This table holds transverse speed of sound and shear modulus of 15 crystals that contain scandium, all worked out by calculation in MACE with MACE-MPA-0.

| crystal | transverse speed of sound (km/s) | shear modulus (GPa) |
|---|---|---|
| Y3ScIn2N6 (Pmmm) | 4.05 | 103.2 |
| LuScTaNbO8 (P2) | 2.95 | 60.6 |
| Y3Sc4InN8 (Pm) | 4.86 | 127.4 |
| ScNi3 (Cu3Au type) | 3.16 | 71.8 |
| GdScSi4 (I-4m2) | 2.14 | 22.0 |
| Sc3Zn2InO8 (R-3m) | 3.64 | 64.1 |
| LuScO3 (R3) | 3.41 | 81.2 |
| Sc5GaN6 (P-6m2) | 4.33 | 74.9 |
| ScInBi2O6 (R-3) | 2.61 | 50.9 |
| ErScP2O8 (I-4m2) | 3.69 | 66.0 |
| Sc2Si2O7 (C2/m) | 4.67 | 71.5 |
| KScHf2O6 (Amm2) | 3.18 | 64.1 |
| SrSc4PbO8 (Amm2) | 3.46 | 65.3 |
| Sc3Ga4InO12 (C2/m) | 3.83 | 76.3 |
| ScPO4 (Cmmm) | 5.58 | 123.9 |

At the top of the range in transverse speed of sound stands ScPO4, with 5.58 km/s. At the bottom stands GdScSi4, with 2.14 km/s. On the whole, the transverse speed of sound is higher where the shear modulus is higher. ScNi3 and Sc3Zn2InO8 are an exception. The shear modulus of ScNi3, 71.8 GPa, exceeds that of Sc3Zn2InO8, 64.1 GPa, yet the transverse speed of sound of ScNi3 is lower: 3.16 km/s against 3.64 km/s. For ScNi3 and Sc2Si2O7 the shear modulus is nearly equal, 71.8 GPa against 71.5 GPa, whilst the transverse speed of sound is 3.16 km/s against 4.67 km/s.